None of the values in this table are measured. The density, effective electron mass and formation energy of these 10 crystals that contain bromine come from r2SCAN calculations carried out in VASP 6.6.1.

\begin{tabular}{lrrrr}
\hline
crystal & structure & density (g/cm³) & electron mass (mₑ) & formation energy (eV/atom) \\
\hline
Pb2SbBr & P3m1 & 6.64 & 0.40 & -0.448 \\
Cd2Bi2S4IBr & Cm & 6.14 & 0.35 & -0.689 \\
NaAuBr2 & R-3m & 6.26 & 0.27 & -0.869 \\
TlPbBr3 & R-3c & 5.70 & 0.66 & -1.120 \\
CsAg2BrCl2 & Cmcm & 4.33 & 0.43 & -1.131 \\
SrAgSBr & P4/nmm & 4.93 & 0.35 & -1.414 \\
Cs2Tl2Br3Cl3 & Fmm2 & 4.54 & 0.28 & -1.475 \\
RbCdBr3 & P6\_3/mmc & 4.29 & 0.34 & -1.548 \\
Li4I3Br & Pm-3m & 3.99 & 0.35 & -1.567 \\
NaYBr2Cl2 & R3m & 3.40 & 1.70 & -2.196 \\
\hline
\end{tabular}

Knowing the density of a crystal here tells you little about its effective electron mass. Averaged over the 3 crystals that contain chlorine, the effective electron mass is 0.80 mₑ, compared with 0.39 mₑ for the remaining ones. Calculations of this kind do not show whether all of these crystals can be made. Some of them exist only on paper.